### Crystals of the CsCl type: mean nearest-neighbour distance, elastic constant C12 and product of resistivity and mean free path

The table lists the mean nearest-neighbour distance, elastic constant C12 and product of resistivity and mean free path of 12 crystals of the CsCl type. All values were calculated with PBEsol in GPAW.

| crystal | mean nearest-neighbour distance (Å) | C12 (GPa) | resistivity × mean free path (×10⁻¹⁶ Ω m²) |
|---|---|---|---|
| SrTl | 3.480 | 24.16 | 13.691 |
| LaHg | 3.334 | 52.04 | 10.168 |
| LuAu | 3.015 | 84.53 | 11.372 |
| YRh | 2.932 | 99.70 | 14.411 |
| MgAg | 2.842 | 64.39 | 9.123 |
| ZrRu | 2.797 | 120.50 | 15.887 |
| NbW | 2.775 | 173.59 | 6.650 |
| TaMo | 2.769 | 166.40 | 6.730 |
| RuSi | 2.524 | 149.36 | 17.391 |
| ZnCu | 2.523 | 131.90 | 7.047 |
| GaNi | 2.495 | 167.14 | 7.092 |
| AlNi | 2.483 | 149.76 | 7.262 |

The elastic constant C12 generally decreases with increasing mean nearest-neighbour distance. This holds for most, though not necessarily all, of the crystals. The trend does not hold for NbW and ZnCu. NbW has a larger mean nearest-neighbour distance than ZnCu (2.775 Å and 2.523 Å). Its elastic constant C12 of 173.59 GPa is still higher than the 131.90 GPa of ZnCu. Of all crystals listed, SrTl has the largest mean nearest-neighbour distance (3.480 Å). AlNi has the smallest mean nearest-neighbour distance (2.483 Å).